Computed effective electron masses of crystals that contain indium

This log entry collects the effective electron masses of 18 crystals that contain indium, calculated at the PBE level in CP2K 2026.2. No relaxation was part of these runs. The structures had already been relaxed with PBEsol. The mean atomic mass follows from the formula alone and is not an output of the runs.

| crystal | structure | electron mass (mₑ) | mean atomic mass (u) |
|---|---|---|---|
| Al2InB5N8 | I-4m2 | 0.49 | 20.93 |
| Ba2TaInO6 | P4/mmm | 0.46 | 66.64 |
| Y2AlGa3In2O12 | R3 | 0.30 | 41.78 |
| AlGaIn4As4P2 | P1 | 0.03 | 76.47 |
| ScIn3Si4O14 | C2 | 0.42 | 32.99 |
| ScAl2InO6 | R3 | 0.42 | 30.97 |
| Sc6Al4GaInN12 | P-1 | 0.43 | 30.43 |
| InBN2 | P3m1 | 0.19 | 38.41 |
| ScIn3O6 | R32 | 0.27 | 48.54 |
| In2O3 | R-3c | 0.16 | 55.53 |
| AlGa2InO6 | Cm | 0.26 | 37.72 |
| In2SnO5 | Pnma | 0.20 | 53.54 |
| Al2InB3N6 | Cm | 0.43 | 23.77 |
| InAlSb2 | Cm | 0.05 | 96.33 |
| Al4InN5 | R-3m | 0.48 | 29.28 |
| LuScInN3 | Imm2 | 0.37 | 62.79 |
| AlGaIn2S6 | P-6m2 | 0.10 | 51.87 |
| ScAl2InN4 | I-4 | 0.32 | 33.72 |

Al2InB5N8 has the largest effective electron mass of the set, 0.49 mₑ, while the smallest effective electron mass is that of AlGaIn4As4P2, 0.03 mₑ. There is a general tendency for a higher mean atomic mass to come with a smaller effective electron mass.

Not every pair follows the tendency. The mean atomic mass of Ba2TaInO6 is higher than that of AlGa2InO6 (66.64 u versus 37.72 u), while its effective electron mass of 0.46 mₑ is larger than the 0.26 mₑ of AlGa2InO6. Mean effective electron mass: 0.39 mₑ for the 7 crystals that contain nitrogen, 0.24 mₑ for all others.